The band gap on the k-point mesh and maximum atomic spin moment shown here for 10 crystals that contain silver come from r2SCAN calculations run in VASP. Before these calculations, all structures had been relaxed with PBE+U. Zero stands for any gap under 0.1 eV.

\begin{tabular}{lrr}
\hline
crystal & gap on the k-point mesh (eV) & max. spin moment of an atom (μB) \\
\hline
NbCoAgO4 (P4\_322) & 1.44 & 2.65 \\
Mn3CrAg2O8 (R-3m) & 0.00 & 3.52 \\
MnFeAg2F7 (Imma) & 0.33 & 4.53 \\
NiAg2Ge2O6 (Fdd2) & 0.75 & 1.65 \\
Na3CoAg3O4 (P6\_3mc) & 0.00 & 2.60 \\
VAgO3 (Cm) & 1.51 & 0.00 \\
CrAgS2O8 (C2/m) & 1.93 & 2.87 \\
CrNiAgO4 (P2\_1/m) & 0.00 & 1.64 \\
VAgPdF6 (P31c) & 0.00 & 1.69 \\
MnCdAgF6 (C2/c) & 0.79 & 3.78 \\
\hline
\end{tabular}

The maximum atomic spin moment hardly tells NbCoAgO4 and Na3CoAg3O4 apart (2.65 μB against 2.60 μB). The band gap on the k-point mesh does, with 1.44 eV against 0.00 eV. The band gap on the k-point mesh doesn't follow the maximum atomic spin moment in any obvious pattern across this table.